### Computed elastic constant C11, elastic constant C33, minimum optical phonon frequency and formation energy: crystals that contain carbon

The table lists elastic constant C11, elastic constant C33, minimum optical phonon frequency and formation energy for 9 crystals that contain carbon, calculated with PBEsol in the unnamed code.

```
crystal    structure  C11 (GPa)  C33 (GPa)  min. optical phonon at Γ (cm⁻¹)  formation energy (eV/atom)
Hf4CN2        I4/mmm     427.76        395                            128.7                       −1.39
Zr3CN            R-3     324.22        349                            137.1                       −1.14
Nb5CN4          I4/m     591.92        726                             89.0                       −1.09
Nb4VC2N3       P-6m2     552.69        796                             98.6                       −0.88
TiTaNb2C4      I-4m2     716.22        718                            163.3                       −0.75
TiAlMoC       P6_3mc     342.60        314                             88.2                       −0.57
Zr4P4C        I4/mmm     150.79        100                             28.5                       −0.53
Sc2PC2        I4/mmm     268.43        440                           −245.6                       −0.50
TiTaSi2C4       P3m1     356.09        362                             71.3                       −0.07
```

The highest elastic constant C11 belongs to TiTaNb2C4 (716.22 GPa), the lowest to Zr4P4C (150.79 GPa). Where the elastic constant C33 is higher, the elastic constant C11 is usually higher too.

Compared with TiTaNb2C4, Nb4VC2N3 has a higher elastic constant C33 (796 GPa, 718 GPa) and still a lower elastic constant C11 (552.69 GPa, 716.22 GPa). Crystals that contain niobium (3 in all) average 620.28 GPa in elastic constant C11, against 311.65 GPa for the remaining ones. Frequencies listed as negative are imaginary. Their presence means the structure is not stable in this form.